In the table that follows, 11 crystals that contain gallium are listed together with their basal-plane phonon-limited electron mobility at 300 K, elastic constant C13, electronic permittivity and elastic constant C12. These values were not measured but calculated, with PBEsol in Quantum ESPRESSO. Mobilities combine HSE06 bands (VASP) with GGA electron–phonon couplings (Quantum ESPRESSO).

\begin{tabular}{lrrrrr}
\hline
crystal & structure & basal-plane phonon-limited electron mobility at 300 K (cm²/(V s)) & C13 (GPa) & electronic relative permittivity & C12 (GPa) \\
\hline
AlGa2BN4 & P-42m & 859 & 168 & 5.5 & 161.0 \\
GaAl3N4 & P-4m2 & 487 & 156 & 4.9 & 47.3 \\
ScAl2GaN4 & P-42m & 413 & 152 & 5.7 & 148.3 \\
ScGaN2 & P-4m2 & 672 & 135 & 6.6 & 69.9 \\
ScGaN2 & P3m1 & 835 & 119 & 6.6 & 121.0 \\
Sc2GaN3 & P-3m1 & 390 & 102 & 9.7 & 132.5 \\
ScGaInN3 & P3m1 & 260 & 101 & 9.4 & 140.0 \\
AlGa2N3 & P3m1 & 1323 & 87 & 5.4 & 119.6 \\
GaAlN2 & R3m & 1286 & 86 & 5.2 & 120.2 \\
GaAlP2 & P-4m2 & 181 & 64 & 9.5 & 33.9 \\
GaAlP2 & P3m1 & 392 & 42 & 9.5 & 58.2 \\
\hline
\end{tabular}

The electronic permittivity and the basal-plane phonon-limited electron mobility at 300 K largely ran against each other: a higher electronic permittivity usually came with a lower basal-plane phonon-limited electron mobility at 300 K. An exception was found in AlGa2BN4 and GaAl3N4. Although the electronic permittivity was higher for AlGa2BN4 (5.5) than for GaAl3N4 (4.9), the basal-plane phonon-limited electron mobility at 300 K of AlGa2BN4 was higher: 859 cm²/(V s) against 487 cm²/(V s).